The table below collects the Young's modulus and volume per atom for 13 crystals that contain hafnium, computed with MACE-MPA-0+D3(BJ) in MACE. The mean atomic mass column isn't a calculated result, since it simply follows from the formula.

| crystal | structure | Young's modulus (GPa) | mean atomic mass (u) | volume per atom (Å³) |
|---|---|---|---|---|
| ZrHfCl8 | P2 | 18.7 | 55.3 | 28.09 |
| Hf4TeSe6S | P3m1 | 55.6 | 112.3 | 24.69 |
| ZrHfSn2S8 | C2/m | 65.5 | 63.6 | 22.89 |
| Zr2Hf3S10 | C2/m | 64.3 | 69.2 | 21.74 |
| HfPtSnS6 | Cm | 63.9 | 76.1 | 20.69 |
| Hf2AsClO2 | P2_1 | 120.6 | 83.2 | 15.66 |
| Ba3HfSn2O9 | P-3m1 | 224.8 | 64.8 | 14.44 |
| MgSc4HfIn2O12 | C2 | 66.4 | 40.2 | 14.16 |
| Hf2TiVO8 | Cm | 113.2 | 48.6 | 13.37 |
| Hf3Si3N8 | Pm | 92.8 | 52.3 | 13.14 |
| Hf3Ge3N4O6 | Amm2 | 171.4 | 56.6 | 12.57 |
| Hf3Si3N8 | C2 | 145.1 | 52.3 | 11.54 |
| ZrHfO4 | P-4m2 | 131.7 | 55.6 | 11.31 |

Broadly, crystals with a higher Young's modulus have a smaller volume per atom, though not every pair follows this. One exception is Ba3HfSn2O9 against Hf3Si3N8 (Pm): Ba3HfSn2O9 has the higher Young's modulus (224.8 GPa against 92.8 GPa), yet its volume per atom is larger, 14.44 Å³ against 13.14 Å³. Look also at ZrHfSn2S8 and HfPtSnS6. With 65.5 GPa against 63.9 GPa, ZrHfSn2S8 has the higher Young's modulus, but its volume per atom of 22.89 Å³ is larger than the 20.69 Å³ of HfPtSnS6, so this pair breaks the tendency as well.